For this sheet I ran PBE calculations in VASP on 18 crystals that contain beryllium. The table gives the resulting band gap and volume per atom. The mean atomic mass is not a result of my calculations. It follows directly from the formula.

\begin{tabular}{lrrr}
\hline
crystal & band gap (eV) & volume per atom (Å³) & mean atomic mass (u) \\
\hline
ZnBe5 (P6/mmm) & 0.000 & 9.4 & 18.4 \\
BeIn2P2S (P-6m2) & 0.264 & 23.3 & 55.4 \\
BeBr2 (P3\_121) & 5.011 & 26.8 & 56.3 \\
ZnBe2CdTeSe3 (Pmm2) & 0.965 & 23.0 & 70.0 \\
ZnBe2Al2Pd (Pm) & 0.000 & 14.5 & 40.6 \\
BeAu4S6 (R-3m) & 0.000 & 23.5 & 89.9 \\
LiBe2GePb (P4/nmm) & 0.000 & 17.0 & 61.0 \\
Be12Fe (I4/mmm) & 0.000 & 8.0 & 12.6 \\
MnBe2 (P6\_3/mmc) & 0.000 & 8.3 & 24.3 \\
Sc2BeP2S (P-6m2) & 0.412 & 21.4 & 32.2 \\
La2Be3As3P (Amm2) & 0.000 & 23.8 & 62.3 \\
LiBe2CdGe (P4/nmm) & 0.000 & 15.8 & 42.0 \\
Ti3Be (Immm) & 0.000 & 15.1 & 38.2 \\
BeCu4O6 (R-3m) & 0.000 & 11.7 & 32.7 \\
Be3AsP (Pmm2) & 0.296 & 13.9 & 26.6 \\
Zn2Be (Amm2) & 0.000 & 12.6 & 46.6 \\
BeCd2 (Amm2) & 0.000 & 19.3 & 77.9 \\
Zn3Be2SeS4 (R3m) & 1.967 & 18.5 & 42.1 \\
\hline
\end{tabular}

The volume per atom ranges from 8.0 Å³ for Be12Fe up to 26.8 Å³ for BeBr2. Crystals with a larger volume per atom mostly have a higher mean atomic mass as well. Not every pair follows this. For Sc2BeP2S the volume per atom is 21.4 Å³ and for Zn2Be it is 12.6 Å³, so Sc2BeP2S has the larger volume per atom, yet the mean atomic mass of Sc2BeP2S, 32.2 u, is lower than that of Zn2Be, 46.6 u. Although BeIn2P2S and BeAu4S6 have nearly equal volumes per atom, 23.3 Å³ and 23.5 Å³, their mean atomic masses of 55.4 u and 89.9 u are clearly different. The 4 crystals that contain sulfur have a mean volume per atom of 21.7 Å³. For the others the mean is 15.7 Å³.

PBE usually gives volumes slightly larger than measured, and so densities slightly too low. Calculations of this kind do not show whether all of these crystals can be made, and some exist only on paper.